For 10 crystals of three elements, the net spin moments per atom were calculated with LDA, using SIESTA, and the results are collected in the following table. The geometries entering these calculations come from an earlier relaxation with PBEsol. The column with the mean atomic mass requires no calculation, since it is determined by the formula alone.

```
crystal         structure  net moment per atom (μB)  mean atomic mass (u)
MnGaFe2           Heusler                      0.00                  59.1
K3MoF6              Fm-3m                      0.30                  32.7
Hf2CrN3              C2/m                      0.19                  75.2
MnAlGe             P4/nmm                      0.57                  51.5
KMnF3    cubic perovskite                      0.00                  30.2
FeNiB2             I4_1md                      0.18                  34.0
CrCdF6                R-3                      0.25                  34.8
Ta2CrC2              R-3m                      0.26                  87.6
BeCu3O4              P3m1                      0.00                  33.0
V6NiSi               Pm-3                      0.00                  49.1
```

For this set, the net spin moment per atom and the mean atomic mass appear to be unrelated.